Calculations with vdW-DF-cx in SIESTA gave the minimum direct gaps of 14 crystals of space group R3m, which are listed in the table. The crystal structures had been relaxed with PBE before these calculations. The mean atomic mass was worked out from the formula and was not part of the computed results.

\begin{tabular}{lrr}
\hline
crystal & minimum direct gap (eV) & mean atomic mass (u) \\
\hline
CsRbICl & 4.0 & 95.18 \\
Mg2Zn2Te3Se & 1.4 & 80.14 \\
ZrHfPb2O6 & 3.0 & 78.01 \\
GaInP2 & 0.6 & 61.62 \\
ZnGaTlO4 & 0.4 & 57.64 \\
ZnBe3Te2S2 & 1.9 & 51.47 \\
AlInP2 & 1.3 & 50.94 \\
MgHfO3 & 2.7 & 50.16 \\
MgSnO3 & 1.2 & 38.20 \\
Y2Al2BN5 & 1.7 & 31.26 \\
ZnSiN2 & 0.7 & 30.37 \\
MgTiO3 & 3.2 & 24.03 \\
Sc2Al2BN5 & 2.1 & 22.47 \\
SiC & 2.9 & 20.05 \\
\hline
\end{tabular}

The minimum direct gap was largest for CsRbICl and smallest for ZnGaTlO4, with values of 4.0 eV and 0.4 eV. Across these crystals, the mean atomic mass and the minimum direct gap varied without any clear relation to each other. The 4 crystals that contain zinc had a mean minimum direct gap of 1.1 eV, the others one of 2.3 eV.